The following table reports calculated formation energy, effective hole mass and lattice parameter c for 10 crystals of space group C222. The calculations were made with r2SCAN, and the unnamed code was used throughout.

```
crystal,formation energy (eV/atom),hole mass (mₑ),c (Å)
In6SbAsP4,-0.330,0.10,6.0480
Mg2CdHg2Te5,-0.607,0.23,6.5435
Al5InAs6,-0.587,0.25,5.7464
Mg4Cd5HgTe10,-0.724,0.31,6.5338
Al5InP6,-0.680,0.43,5.5465
Sn9Pb3O16,-1.279,0.94,6.4110
Ge3Sn9O16,-1.543,1.30,5.9105
Si2SnO6,-2.459,1.96,5.8632
TiC2O6,-1.613,1.98,5.3693
TiSi2O6,-3.063,2.10,5.8048
```

The effective hole mass generally decreases as the formation energy increases. Where the formation energy is higher, the effective hole mass is for the most part smaller. The tendency does not hold for Al5InAs6 and Mg2CdHg2Te5. With a formation energy of -0.587 eV/atom, Al5InAs6 lies above Mg2CdHg2Te5 at -0.607 eV/atom, yet the effective hole mass of Al5InAs6 is larger, with 0.25 mₑ against 0.23 mₑ.

Taking separately the 5 crystals that contain oxygen, one obtains a mean effective hole mass of 1.66 mₑ. The remaining crystals give 0.26 mₑ. The effective hole mass ranges from 0.10 mₑ for In6SbAsP4 to 2.10 mₑ for TiSi2O6. Whether each of these crystals can actually be prepared is not established by such calculations. Some are known only as theoretical structures.